Crystals that contain indium, calculated density, formation energy and mean nearest-neighbour distance

For 17 crystals that contain indium, we calculated the density, formation energy and mean nearest-neighbour distance with r2SCAN, using GPAW 26.7.0. The results are collected in the table below. Keep in mind that the mean atomic mass comes from the formula alone, not from the calculations.

| crystal | density (g/cm³) | formation energy (eV/atom) | mean nearest-neighbour distance (Å) | mean atomic mass (u) |
|---|---|---|---|---|
| KIn2PC (P4mm) | 4.1 | 0.33 | 2.49 | 62.3 |
| InTl2Bi3 (P4/mmm) | 10.2 | 0.07 | 3.32 | 191.8 |
| GaInSb2 (C222) | 7.0 | 0.01 | 2.89 | 107.0 |
| InAg (C2/m) | 8.9 | 0.00 | 2.86 | 111.3 |
| Nb6AlIn (Pm-3) | 8.1 | -0.15 | 2.63 | 87.4 |
| Ga2InAu2 (P6_3/mmc) | 10.7 | -0.28 | 2.67 | 129.6 |
| Al2GaInSb2As2 (Fmm2) | 4.8 | -0.36 | 2.55 | 79.0 |
| GaInP2 (P3m1) | 4.4 | -0.40 | 2.42 | 61.6 |
| GaInAs2 (Cm) | 5.4 | -0.41 | 2.51 | 83.6 |
| In2TeS (P4/mmm) | 6.1 | -0.41 | 2.97 | 97.3 |
| In3AgAs2Se2 (P-4m2) | 5.6 | -0.46 | 2.63 | 95.0 |
| InCuO (P4_322) | 6.0 | -0.49 | 2.00 | 64.8 |
| InCuSe2 (P3m1) | 5.7 | -0.49 | 2.47 | 84.1 |
| Al2InAs3 (P3m1) | 4.4 | -0.53 | 2.48 | 65.6 |
| AlGaIn2S6 (R3) | 4.3 | -0.83 | 2.43 | 51.9 |
| Sc2AlInN4 (Cmmm) | 5.5 | -1.31 | 2.17 | 36.0 |
| Y3InN4 (Pm-3m) | 6.4 | -1.44 | 2.42 | 54.7 |

In most cases, the crystal with the higher density also has the higher mean atomic mass. Compare Y3InN4 and GaInAs2: Y3InN4 has a higher density, 6.4 g/cm³ against 5.4 g/cm³, and still its mean atomic mass of 54.7 u is lower than the 83.6 u of GaInAs2.

The lower density of GaInAs2 comes from the room its atoms take up. The volume per atom is 25.6 Å³ for GaInAs2 and 14.2 Å³ for Y3InN4, and this outweighs the heavier atoms of GaInAs2, because density is mean atomic mass divided by volume per atom. Likewise, Sc2AlInN4 has a higher density than KIn2PC, at 5.5 g/cm³ compared with 4.1 g/cm³, and still its mean atomic mass is lower, with 36.0 u for Sc2AlInN4 against 62.3 u for KIn2PC. KIn2PC ends up less dense than Sc2AlInN4 despite its heavier atoms. Each atom of KIn2PC occupies 25.4 Å³, against 11.0 Å³ for Sc2AlInN4, and because density is mean atomic mass over volume per atom, that difference in volume decides the comparison. The highest density belongs to Ga2InAu2, at 10.7 g/cm³. The lowest belongs to KIn2PC, at 4.1 g/cm³.